**Data for crystals of three elements: minimum optical phonon frequency and volume per atom**

Listed here are the minimum optical phonon frequency and volume per atom of 8 crystals of three elements, each value calculated with PET-MAD-S 1.6 in UPET.

```json
[
  {"crystal": "Ga4AsP3", "structure": "Pmm2", "min. optical phonon at Γ (cm⁻¹)": 80.7, "volume per atom (Å³)": 20.8},
  {"crystal": "Ba3PdO4", "structure": "I4/mmm", "min. optical phonon at Γ (cm⁻¹)": -56.7, "volume per atom (Å³)": 18.1},
  {"crystal": "SnPbC2", "structure": "P3m1", "min. optical phonon at Γ (cm⁻¹)": 56.1, "volume per atom (Å³)": 17.3},
  {"crystal": "ZrWGe4", "structure": "P2", "min. optical phonon at Γ (cm⁻¹)": 86.6, "volume per atom (Å³)": 16.4},
  {"crystal": "InCu4Ge", "structure": "P-6m2", "min. optical phonon at Γ (cm⁻¹)": -71.3, "volume per atom (Å³)": 14.1},
  {"crystal": "CrMoO6", "structure": "P4mm", "min. optical phonon at Γ (cm⁻¹)": -248.0, "volume per atom (Å³)": 13.7},
  {"crystal": "Zr5SiN6", "structure": "C2/m", "min. optical phonon at Γ (cm⁻¹)": -241.1, "volume per atom (Å³)": 11.5},
  {"crystal": "Ti4VN5", "structure": "Immm", "min. optical phonon at Γ (cm⁻¹)": -96.4, "volume per atom (Å³)": 9.4}
]
```

- Of the crystals listed, Ga4AsP3 has the largest volume per atom (20.8 Å³) and Ti4VN5 the smallest volume per atom (9.4 Å³).
- The minimum optical phonon frequency tends to grow with the volume per atom, with some exceptions.
- The tendency does not hold for Ba3PdO4 and ZrWGe4. The volume per atom of Ba3PdO4 is larger (18.1 Å³ against 16.4 Å³), but its minimum optical phonon frequency (−56.7 cm⁻¹) is lower than that of ZrWGe4 (86.6 cm⁻¹).

In the phonon table, negative frequencies stand for imaginary ones. An imaginary frequency means that the structure is not stable in this form.